### A table of computed distance to the site's neighbours and change in volume per atom for point defects in crystals that contain oxygen

We calculated the distance to the site's neighbours and change in volume per atom of 9 point defects in crystals that contain oxygen with PET-OMat-S. The runs were done in UPET. The table below collects the results.

| crystal | crystal structure | defect | mean distance to neighbours (Å) | change in volume (%) |
|---|---|---|---|---|
| In2O3 | R-3c | Ga-doped, cell of 30 atoms | 2.082 | -2.11 |
| CaCdMo2O8 | I-4 | Ta-doped, cell of 24 atoms | 1.883 | -0.02 |
| ZnO | I4/mmm | 6.25% Fe, −0.8% biaxial strain in the (001) plane | 2.176 | 0.24 |
| MgZn2O3 | Cmc2_1 | 16.7% N | 2.012 | 0.36 |
| AlCuO2 | P6_3/mmc | Pt-doped, cell of 32 atoms | 2.009 | 0.58 |
| SiO2 | P1 | Al-doped, cell of 48 atoms | 1.756 | 0.94 |
| ZrHfO4 | Pc | 12.5% F | 2.250 | 1.57 |
| TiSiO4 | F-43m | Al-doped, cell of 24 atoms | 1.753 | 2.78 |
| NaNO3 | R-3c | 4.17% Cl | 2.399 | 5.74 |

Among these crystals, the distance to the site's neighbours is largest for NaNO3 with 4.17% Cl (2.399 Å). It is smallest for Al-doped TiSiO4 (1.753 Å). In this set, the distance to the site's neighbours does not follow the change in volume per atom in any clear way.